**Band gap, electron affinity and ionisation energy of films with (100) faces that contain oxygen**

Here we look at 9 films with (100) faces that contain oxygen. For each of them the table gives the band gap, electron affinity and ionisation energy, calculated with PBEsol in VASP 6.6.1. Before these calculations, the structures had been relaxed with another method, PBE.

```
crystal         crystal structure    film  band gap (eV)  electron affinity (eV)  ionisation energy (eV)
Sr2MgB2O6(100)               C2/m   8.0 Å           3.31                    1.12                    4.43
HfO2(100)                P4_2/nmc   5.4 Å           2.56                    2.28                    4.84
BaSn2PbO6(100)              I-42m   5.8 Å           1.92                    3.05                    4.98
LaAl2BiO6(100)              I-42m  10.7 Å           2.52                    3.64                    6.16
ScAlO3(100)                  C2/m  12.5 Å           4.08                    2.41                    6.49
Al2O3(100)                   C2/m   5.8 Å           4.08                    2.96                    7.04
TiO2(100)                I4_1/amd   7.6 Å           2.32                    4.91                    7.24
TiSiO4(100)                  Cmmm   9.4 Å           0.59                    6.88                    7.48
SnO2(100)                  rutile   7.2 Å           1.55                    6.47                    8.02
```

If we compare the ionisation energy with the electron affinity, we see a general tendency for a higher ionisation energy to come with a larger electron affinity. ScAlO3(100) and BaSn2PbO6(100) are one example that goes against this tendency. ScAlO3(100) has the higher ionisation energy (6.49 eV against 4.98 eV), but its electron affinity is smaller: 2.41 eV against 3.05 eV.

The tendency does not hold for Al2O3(100) and LaAl2BiO6(100) either. Of the two, Al2O3(100) has the higher ionisation energy, 7.04 eV against 6.16 eV for LaAl2BiO6(100), while its electron affinity, 2.96 eV, is smaller than the 3.64 eV found for LaAl2BiO6(100). The ionisation energy ranges from 4.43 eV for Sr2MgB2O6(100) to 8.02 eV for SnO2(100).